This table gives calculated density and volume per atom for 11 elemental crystals. The method is PBE+D3, and the calculations were done in GPAW.

```
crystal	structure	density (g/cm³)	volume per atom (Å³)
Se	P3_121	4.9	26.65
Be	hcp	2.0	7.66
Ru	hcp	12.6	13.37
Ti	P6/mmm	4.9	16.29
Te	P3_121	6.4	33.27
Ti	hcp	4.8	16.57
Y	hcp	4.7	31.68
Pr	hcp	9.1	25.68
C	P4/mmm	1.4	14.05
Fe	hcp	9.2	10.08
Mg	hcp	1.8	22.27
```

Knowing the density of a crystal here says little about its volume per atom. Density equals mean atomic mass over volume per atom. In u and Å³, the conversion to g/cm³ is a factor of 1.6605. With 9.1 g/cm³ and 9.2 g/cm³, Pr and Fe have almost equal densities. Their volumes per atom, 25.68 Å³ and 10.08 Å³, are clearly apart. Ru has the highest density in the table, 12.6 g/cm³. The lowest density belongs to C, at 1.4 g/cm³.